**Band gap and volume per atom in a set of crystals of space group Cm**

For this report, the band gap and volume per atom of 15 crystals of space group Cm were calculated with PBEsol using VASP, and the results are collected in the following table. The band gaps from PBEsol are usually smaller than the measured band gaps.

```
crystal,band gap (eV),volume per atom (Å³)
ZrSi4Ge2SnO16,2.560,9.4
Mg4TeS3,1.817,24.9
AlGa4InP6,1.238,21.0
GaBP2,0.819,15.3
B4SbAs3,0.761,14.7
Al4GaSb4As,0.675,27.9
Ge3PbTe4,0.508,28.1
ZrTiPb2Se6,0.155,27.5
CdCu2SnTeS3,0.000,22.7
Ta2NbW3C6,0.000,10.8
Mo3Si3C5,0.000,10.2
Ni3CuSn2Bi,0.000,16.8
Ge3SnSe3S5,0.000,21.3
Ni2TeS,0.000,17.2
GaIn5As5N,0.000,24.7
```

The volume per atom does not follow the band gap in any obvious pattern across this set of crystals.